## Crystals of space group Pm compared by Debye temperature, maximum zone-centre phonon frequency without LO shift and longitudinal speed of sound

Here we look at 10 crystals of space group Pm. For each one, the Debye temperature, maximum zone-centre phonon frequency without LO shift and longitudinal speed of sound were computed with PET-OMat-S, using UPET 0.3.1, and the results are collected in the table.

| crystal | elastic Debye temperature (K) | max. phonon at Γ, no LO shift (cm⁻¹) | longitudinal speed of sound (km/s) |
|---|---|---|---|
| Si4GeSn2C5 | 626 | 798.17 | 7.54 |
| ZrNb2IrSi4 | 386 | 449.27 | 5.78 |
| AlGa2BiP4 | 256 | 411.99 | 4.23 |
| TaNi2PtSi4 | 324 | 411.81 | 5.10 |
| Ti3WSi2Ge2 | 380 | 393.36 | 5.59 |
| TiTaSiGe | 389 | 380.45 | 5.46 |
| Ni8Si5Ge3 | 418 | 379.32 | 5.81 |
| Ti2Co3PtSi2 | 313 | 353.37 | 5.05 |
| Ni4Pd3Si | 297 | 333.18 | 4.92 |
| Co3PdGe4 | 361 | 291.53 | 5.12 |

The highest Debye temperature belongs to Si4GeSn2C5 (626 K), the lowest to AlGa2BiP4 (256 K). In this table, longitudinal speed of sound and Debye temperature tend to move in the same direction, with a higher longitudinal speed of sound in most cases pairing with a higher Debye temperature. Not every pair follows this rule. ZrNb2IrSi4 has a higher longitudinal speed of sound than TiTaSiGe (5.78 km/s against 5.46 km/s), yet its Debye temperature is lower: 386 K against 389 K. The 5 crystals that contain germanium have a mean Debye temperature of 435 K. For the others the mean is 315 K.

Keep in mind that such calculations cannot show whether every one of these crystals can be made, and some are known only on paper.